We calculated the net spin moments per atom of 14 crystals of three elements using AM05 as implemented in VASP. The table below collects the values. Before these calculations, the crystal structures had been relaxed with PBE. No calculation was needed for the mean atomic mass, which followed from each formula.

| crystal | net moment per atom (μB) | mean atomic mass (u) |
|---|---|---|
| Fe5Rh4Ir (P4/m) | 2.12 | 88 |
| KFe2Se3 (Cmcm) | 0.95 | 65 |
| RuPbSe4 (Cmmm) | 0.00 | 104 |
| Sr2Cd5Co5 (P-6m2) | 0.55 | 86 |
| VCo2Sn (Heusler) | 0.74 | 72 |
| ScFeGe (P-62m) | 0.59 | 58 |
| Cs3FeF6 (Fm-3m) | 0.50 | 57 |
| MnFe4Ni11 (Cm) | 1.31 | 58 |
| Ti2FeCo (P4/mmm) | 0.20 | 53 |
| MnFe4Pd11 (Cm) | 1.23 | 91 |
| CoMoSi (half-Heusler) | 0.20 | 61 |
| MnFe2Pd9 (P4/mmm) | 1.13 | 94 |
| Mn3Cu3Sn2 (Amm2) | 1.06 | 74 |
| PdRuGe (P4/nmm) | 0.10 | 93 |

No crystal in the table exceeded the net spin moment per atom of Fe5Rh4Ir, which came to 2.12 μB, and none fell below the 0.00 μB of RuPbSe4. Knowing the net spin moment per atom of a crystal here said little about its mean atomic mass. For the 4 crystals that contain manganese, the average net spin moment per atom was 1.18 μB. The remaining crystals averaged 0.59 μB.